Computed maximum zone-centre phonon frequency without LO shift and density for crystals of three elements

For 10 crystals of three elements, the table reports the maximum zone-centre phonon frequency without LO shift and density as calculated with MACE-MPA-0 in MACE.

| crystal | max. phonon at Γ, no LO shift (cm⁻¹) | density (g/cm³) |
|---|---|---|
| AlInIr6 (P4/mmm) | 243 | 17.8 |
| Al2CoAg (P4mm) | 294 | 6.4 |
| TiTaAl2 (Pmmm) | 297 | 7.2 |
| Pt8Si7Ge (Cm) | 371 | 12.3 |
| Mn4CoP (P4/mcc) | 381 | 7.7 |
| Mg3Cd4O7 (R3m) | 568 | 5.0 |
| TiTaC2 (Pmmn) | 679 | 9.8 |
| La2Ti2O7 (Fd-3m) | 680 | 5.6 |
| CaTiO3 (I4/mcm) | 816 | 3.9 |
| MnCO3 (R-3c) | 1335 | 3.5 |

- AlInIr6 shows the highest density in the table, at 17.8 g/cm³, while MnCO3 shows the lowest density, at 3.5 g/cm³.
- A higher maximum zone-centre phonon frequency without LO shift generally goes along with a lower density in this table, although the trend is not strict.
- One exception involves TiTaC2 and Al2CoAg. The maximum zone-centre phonon frequency without LO shift of TiTaC2 (679 cm⁻¹) exceeds that of Al2CoAg (294 cm⁻¹), while its density (9.8 g/cm³) is higher than that of Al2CoAg (6.4 g/cm³).
- Averaged over the 4 crystals that contain oxygen, the density is 4.5 g/cm³. The remaining crystals average 10.2 g/cm³.